Volume per atom, formation energy and density of crystals of space group Pmmn

For 15 crystals of space group Pmmn, the volume per atom, formation energy and density were calculated with PBE in SIESTA, and the table gathers the results.

| crystal | volume per atom (Å³) | formation energy (eV/atom) | density (g/cm³) |
|---|---|---|---|
| ZrHfO4 | 11.5 | -3.470 | 8.039 |
| Ta2O5 | 14.1 | -2.883 | 7.425 |
| RbNa2BO3 | 14.2 | -2.086 | 3.171 |
| YScN2 | 13.2 | -1.989 | 5.095 |
| ScAlN2 | 10.1 | -1.727 | 4.108 |
| ZrHfSe4 | 24.4 | -1.087 | 6.649 |
| ZrHfSi2 | 18.1 | -0.525 | 7.455 |
| Cu2BrF | 15.9 | -0.514 | 5.886 |
| ZrTaSi2 | 17.2 | -0.412 | 7.909 |
| AlCu3 | 12.4 | -0.225 | 7.267 |
| Au3Pd | 17.5 | -0.052 | 16.548 |
| AgAu3 | 18.3 | -0.034 | 15.831 |
| Ag3Sn | 19.6 | -0.020 | 9.368 |
| Cu3Ge | 12.9 | -0.017 | 8.463 |
| Cu3Sn | 14.6 | 0.016 | 8.826 |

Of all the crystals listed, Cu3Sn has the highest formation energy (0.016 eV/atom) and ZrHfO4 the lowest formation energy (-3.470 eV/atom). Crystals with a higher formation energy tend to have a higher density as well. The rule does not hold for every pair. Cu2BrF has a higher formation energy than ZrHfO4 (-0.514 eV/atom against -3.470 eV/atom), yet a lower density (5.886 g/cm³ against 8.039 g/cm³). Splitting the table helps: the 3 entries that contain oxygen average -2.813 eV/atom in formation energy, the remaining ones -0.549 eV/atom.